We calculated the minimum direct gap, formation energy and volume per atom of 10 crystals that contain tellurium with LAK in VASP 6.6.1, and the results are listed below. Keep in mind that the mean atomic mass column is taken from the formula, not from the calculations.

```
crystal      structure  minimum direct gap (eV)  formation energy (eV/atom)  mean atomic mass (u)  volume per atom (Å³)
OsTe2             Pa-3                     0.40                     −0.0833                 148.5                23.102
CdPb5Te6          C2/m                     1.35                     −0.4754                 159.5                36.309
LiTaCu2Te4       P-42m                     1.60                     −0.4939                 103.2                30.728
BaTiTe3           P3m1                     0.58                     −0.8628                 113.6                35.495
CaMgTe4         P2_1/c                     2.02                     −0.8716                  95.8                34.223
Mg2Cd2TeSe3         Cm                     1.65                     −1.0286                  79.7                30.156
WPb2TeO8           I-4                     3.33                     −1.7681                  71.2                15.708
SrTe         rock salt                     3.03                     −1.9076                 107.6                39.056
Ca2WTeO8           I-4                     3.84                     −2.5040                  43.3                13.373
Sc2TeO2         I4/mmm                     2.06                     −2.9468                  49.9                16.819
```

No crystal here goes above the minimum direct gap of Ca2WTeO8, which is 3.84 eV, or below that of OsTe2, which is 0.40 eV. The minimum direct gap and the formation energy mostly pull in opposite directions here: a larger minimum direct gap usually comes with a lower formation energy. Not every crystal fits, though. WPb2TeO8 has a larger minimum direct gap than Sc2TeO2 (3.33 eV against 2.06 eV), yet a higher formation energy (−1.7681 eV/atom against −2.9468 eV/atom). Compare CaMgTe4 with Sc2TeO2: the minimum direct gap is almost equal, 2.02 eV against 2.06 eV, while the formation energy is −0.8716 eV/atom against −2.9468 eV/atom. The mean minimum direct gap is 3.08 eV among the 3 crystals that contain oxygen, compared with 1.52 eV among the rest.